Results for crystals that contain phosphorus, minimum direct gaps

What follows is a table of minimum direct gaps for 16 crystals that contain phosphorus, computed with PBE in SIESTA. For the structures themselves, a prior relaxation with PBEsol was used. Mean atomic mass in the table comes from the formula, not from the calculations.

\begin{tabular}{lrr}
\hline
crystal & mean atomic mass (u) & minimum direct gap (eV) \\
\hline
BaSrPI (R3m) & 96 & 1.7 \\
LiMgPO4 (Pnma) & 18 & 5.7 \\
In6SbAsP4 (Cm) & 84 & 0.2 \\
Al3In2As3P2 (R3m) & 60 & 1.1 \\
LiHgPO4 (Pnma) & 43 & 1.9 \\
AlGaInP3 (P3m1) & 51 & 1.2 \\
Ga2InP3 (P3m1) & 58 & 1.1 \\
GaInP2 (Cm) & 62 & 1.2 \\
Al2In2As3P (R3m) & 67 & 0.7 \\
Al4Sb3P (P-43m) & 63 & 1.0 \\
SiPbP2 (P3m1) & 74 & 1.0 \\
Al3P2N (Cmc2\_1) & 26 & 2.1 \\
YZnPO (R-3m) & 50 & 1.5 \\
Na3AlP2 (Ibam) & 26 & 1.7 \\
Ca4SbPO (I4mm) & 47 & 1.3 \\
In2PO5 (P-1) & 43 & 2.5 \\
\hline
\end{tabular}

For In6SbAsP4 the minimum direct gap is 0.2 eV, the smallest in the set, whereas LiMgPO4 reaches 5.7 eV, the largest. There is a tendency for minimum direct gap and mean atomic mass to move in opposite directions: where the minimum direct gap is larger, the mean atomic mass is usually lower. An exception shows up with BaSrPI, whose minimum direct gap of 1.7 eV is larger than that of Al3In2As3P2 (1.1 eV). Its mean atomic mass, 96 u, is nonetheless higher than the 60 u of Al3In2As3P2.